The table below lists the band gap and effective electron mass of 9 crystals of space group R-3m, calculated with LDA (VWN) in FLEUR. Structural relaxation was carried out separately, with PBE, prior to these calculations. Note on the columns: the mean atomic mass is obtained from the formula, not from the calculations.

```
crystal,mean atomic mass (u),band gap (eV),electron mass (mₑ)
NaCoO2,28,0.68,1.107
ZrHfO4,56,3.29,0.860
KYF4,34,6.76,0.555
LiAlO2,16,6.11,0.515
BaSrF4,50,6.14,0.491
ZrSn3S8,59,0.46,0.468
SrMgCl4,42,3.46,0.373
SrMgBr4,72,2.35,0.283
SrSnSe2,91,0.97,0.196
```

The largest effective electron mass in the table belongs to NaCoO2, with 1.107 mₑ. The smallest belongs to SrSnSe2, with 0.196 mₑ. In general, the higher the mean atomic mass, the smaller the effective electron mass, although the trend is not strict. The trend does not hold for every pair. ZrHfO4 has the higher mean atomic mass (56 u against 16 u), yet its effective electron mass is larger than that of LiAlO2 (0.860 mₑ against 0.515 mₑ). Averaged over the 3 crystals that contain oxygen, the effective electron mass is 0.827 mₑ, compared with 0.394 mₑ for the remaining crystals.